Here we have 10 crystals that contain lanthanum, and for each one the table lists the formation energy and volume per atom, which we calculated with MACE-MPA-0 in MACE 0.3.16.

```
crystal,structure,formation energy (eV/atom),volume per atom (Å³)
LaMg3,Fm-3m,-0.1264,26.0
La2SnPbS6,I4/m,-1.0414,25.8
La2AlCu,P4/mmm,-0.2461,25.7
LaNbPb2S2O4,Pmm2,-1.7307,21.9
La2PtO4,I4/mmm,-2.6912,15.5
La2HgSnO6,R-3,-2.3813,15.4
NaLaZr2O6,Imm2,-3.2925,13.9
SrLaTaZnO6,F-43m,-2.8894,13.2
LaTiO3,cubic perovskite,-3.3444,12.4
La2AlGaO6,P4/mcc,-3.1405,11.6
```

There's a tendency here. Where the formation energy is higher, the volume per atom is usually larger as well. Against the trend, La2AlCu has a higher formation energy than La2SnPbS6, −0.2461 eV/atom against −1.0414 eV/atom, and a volume per atom that is smaller, 25.7 Å³ against 25.8 Å³. For formation energy, the two ends are LaMg3 at −0.1264 eV/atom and LaTiO3 at −3.3444 eV/atom.